Computed volume per atom and formation energy for crystals that contain cobalt

Using GPAW at the LDA level, I obtained the volume per atom and formation energy for 10 crystals that contain cobalt, as tabulated below.

| crystal | structure | volume per atom (Å³) | formation energy (eV/atom) |
|---|---|---|---|
| MnFe3Co2 | P-3m1 | 10.50 | 0.10 |
| CoCu | CsCl type | 10.54 | 0.27 |
| LaCoO3 | R-3c | 10.55 | −2.59 |
| Co4CuAg3 | P-6m2 | 12.61 | 0.42 |
| CoNiRuSi6 | Imm2 | 13.16 | −0.49 |
| Hf3Co3Si2Ge | P-6 | 13.91 | −0.84 |
| Co2PdS4 | spinel | 14.64 | −0.66 |
| Ti2Co | antifluorite | 15.10 | −0.09 |
| SrHfGa10Co2 | Pmmm | 16.13 | −0.38 |
| Co3Au3Sn2 | R3m | 16.28 | 0.14 |

Of all entries, Co3Au3Sn2 has the largest volume per atom (16.28 Å³) and MnFe3Co2 the smallest (10.50 Å³). No consistent trend links the volume per atom to the formation energy among these crystals.